Distance to the site's neighbours and change in volume per atom of point defects in crystals that contain tin

We calculated the distance to the site's neighbours and change in volume per atom of 14 point defects in crystals that contain tin with PBEsol, using the unnamed code, and list them in the table.

| crystal | crystal structure | defect | mean distance to neighbours (Å) | change in volume (%) |
|---|---|---|---|---|
| Si2Ge3SnN8 | Pm | Al-doped, cell of 28 atoms | 1.860 | 1.6 |
| Si3Ge5Sn2 | C2 | Ga-doped, cell of 30 atoms | 2.443 | 0.6 |
| Si5GeSn2 | R3m | P-doped, cell of 48 atoms | 2.490 | 0.0 |
| Ni2CuAuSn4 | P2/m | Li-doped, cell of 32 atoms | 2.639 | 0.9 |
| In3Au2Sn | R-3m | 25% Cd | 2.953 | 3.1 |
| Si6Ge7Sn | C2 | 8.33% B | 2.122 | −3.1 |
| SnTe | rock salt | 12.5% S | 3.025 | −1.7 |
| SiSn5 | P-3m1 | P-doped, cell of 36 atoms | 2.519 | −1.2 |
| MoSn3O8 | Cmmm | 12.5% P | 2.527 | 15.8 |
| La3Co4Sn13 | Pm-3n | In-doped, cell of 40 atoms | 3.261 | 0.0 |
| Sn3Pb3Se5S | P3m1 | In-doped, cell of 48 atoms | 2.944 | −0.2 |
| Au5Sn | R32 | Sb-doped, cell of 24 atoms | 3.045 | 3.0 |
| Ti2SnC | P6_3/mmc | Ge-doped, +1.6% biaxial strain in the (0001) plane, cell of 32 atoms | 3.031 | −0.8 |
| Cs2SnI6 | Fm-3m | Ta-doped, cell of 36 atoms | 2.745 | −0.5 |

Knowing the distance to the site's neighbours of one of these crystals tells us little about its change in volume per atom. Among these crystals, Si6Ge7Sn with 8.33% B has the smallest change in volume per atom, −3.1 %, and MoSn3O8 with 12.5% P the largest, 15.8 %.